Crystals of space group Fd-3m: Poisson's ratio, elastic constant C12 and elastic constant C11

For 10 crystals of space group Fd-3m, the table gives the Poisson's ratio, elastic constant C12 and elastic constant C11. These are calculated values, obtained with MACE-MPA-0 in MACE.

| crystal | Poisson's ratio | C12 (GPa) | C11 (GPa) |
|---|---|---|---|
| Lu2Zr2O7 | 0.2768 | 91.57 | 314.9 |
| Cd2Bi2O7 | 0.2812 | 64.47 | 179.4 |
| Si2Bi2O7 | 0.3246 | 155.81 | 340.0 |
| Ta2Ge2O7 | 0.2708 | 102.03 | 237.5 |
| CsAlS2 | 0.3796 | 37.06 | 41.0 |
| Sc2Ti2O7 | 0.2840 | 104.07 | 367.5 |
| SnO2 | 0.2313 | 51.05 | 110.0 |
| NaTa2O6 | 0.2379 | 58.87 | 145.5 |
| KRu2S6 | 0.4517 | 40.47 | 51.4 |
| Lu2Ti2O7 | 0.2832 | 116.85 | 358.4 |

The elastic constant C11 does not appear to depend in any clear way on the Poisson's ratio for these crystals. At 0.4517, KRu2S6 tops the table in Poisson's ratio, while SnO2 sits at the bottom with 0.2313. Lu2Zr2O7 and Cd2Bi2O7 have nearly the same Poisson's ratio (0.2768 and 0.2812), but their elastic constants C11 differ clearly: 314.9 GPa against 179.4 GPa.